This entry lists 9 phosphorus-doped crystals that contain oxygen together with their distance to the site's neighbours, maximum atomic spin moment, change in volume per atom and gap between filled and empty levels, which I obtained from r2SCAN calculations in VASP.

| crystal | crystal structure | defect | mean distance to neighbours (Å) | max. spin moment of an atom (μB) | change in volume (%) | gap between filled and empty levels (eV) |
|---|---|---|---|---|---|---|
| Zr2HfTiO8 | Cmmm | P-doped, cell of 24 atoms | 2.470 | 0.34 | 5.87 | 0.87 |
| Ti2N2O | Cmc2_1 | P-doped, cell of 30 atoms | 2.391 | 0.34 | 1.50 | 0.93 |
| LiCrO2 | R-3m | P-doped, cell of 28 atoms | 2.302 | 2.87 | 5.63 | 0.00 |
| AlCuO2 | P6_3/mmc | P-doped, cell of 32 atoms | 2.221 | 0.28 | 5.01 | 0.00 |
| HfGeO4 | I4_1/a | P-doped, cell of 24 atoms | 2.194 | 0.30 | 5.60 | 1.13 |
| SiO2 | C2/c | P-doped, cell of 24 atoms | 2.167 | 0.41 | 11.06 | 1.61 |
| Ge3SnO8 | Cmmm | P-doped, cell of 24 atoms | 2.103 | 0.21 | 7.73 | 0.00 |
| K2NiO2 | I4/mmm | P-doped, −1% biaxial strain in the (001) plane, cell of 25 atoms | 1.996 | 1.31 | 3.04 | 0.00 |
| LiO | P6_3/mmc | P-doped, cell of 32 atoms | 1.670 | 0.32 | 8.29 | 0.00 |

In this set the distance to the site's neighbours does not follow the maximum atomic spin moment in any clear way. Of all entries, P-doped LiCrO2 comes out with the largest maximum atomic spin moment (2.87 μB), while P-doped Ge3SnO8 has the smallest (0.21 μB).